For 9 crystals of three elements, the density and volume per atom were calculated with PBEsol using VASP 6.6.1, and the results are collected in the table below.

```
crystal   structure  density (g/cm³)  volume per atom (Å³)
GeSb2Te4       P2/m              6.4                 30.46
MgPb2Se3       P3m1              5.6                 33.20
Ga2AsN          R3m              5.6                 16.90
AlGa3P4        Pmm2              3.7                 20.16
KLuS2          R-3m              4.8                 24.03
LiTiCl5      P4/mmm              2.6                 21.53
NbReSi        P-62m             11.6                 14.67
GaAs3N4       P-43m              5.1                 14.15
SiSn3O8        Cmmm              6.4                 11.01
```

No clear connection between the volume per atom and the density can be discerned in these data. The density of a crystal is the mean atomic mass divided by the volume per atom. With the mass in u and the volume in Å³, multiplying this ratio by 1.6605 gives the density in g/cm³. Of the crystals in the table, NbReSi has the highest density (11.6 g/cm³) and LiTiCl5 the lowest (2.6 g/cm³).